Using the unnamed code and PBE, the distance to the site's neighbours and change in volume per atom were calculated for 10 point defects in crystals that contain oxygen. The results are tabulated below.

| crystal | crystal structure | defect | mean distance to neighbours (Å) | change in volume (%) |
|---|---|---|---|---|
| MgZnW2O8 | P2 | P-doped, cell of 24 atoms | 1.766 | 14.9 |
| Mg3Zn2O5 | Immm | B-doped, cell of 50 atoms | 1.893 | 1.1 |
| NaMnO2 | P2/c | Co-doped, cell of 32 atoms | 1.911 | −0.8 |
| Ta2O5 | Cmmm | N-doped, +1.5% biaxial strain in the (001) plane, cell of 28 atoms | 1.973 | 0.2 |
| Al3GaO6 | Cm | Cd-doped, cell of 40 atoms | 2.091 | 3.2 |
| TiIr2RuO8 | Pmmm | F-doped, cell of 24 atoms | 2.112 | 1.7 |
| CrFeO3 | R-3 | Cd-doped, cell of 40 atoms | 2.134 | 1.8 |
| SnSiO4 | C222_1 | P-doped, cell of 24 atoms | 2.257 | 5.0 |
| Zn5CdO6 | P3m1 | 16.7% P | 2.359 | 8.4 |
| Ba3NaRu2O9 | P6_3/mmc | La-doped, cell of 30 atoms | 2.908 | −2.4 |

No clear relation between the distance to the site's neighbours and the change in volume per atom is apparent in this table. The change in volume per atom is largest for P-doped MgZnW2O8 and smallest for La-doped Ba3NaRu2O9, with values of 14.9 % and −2.4 % respectively.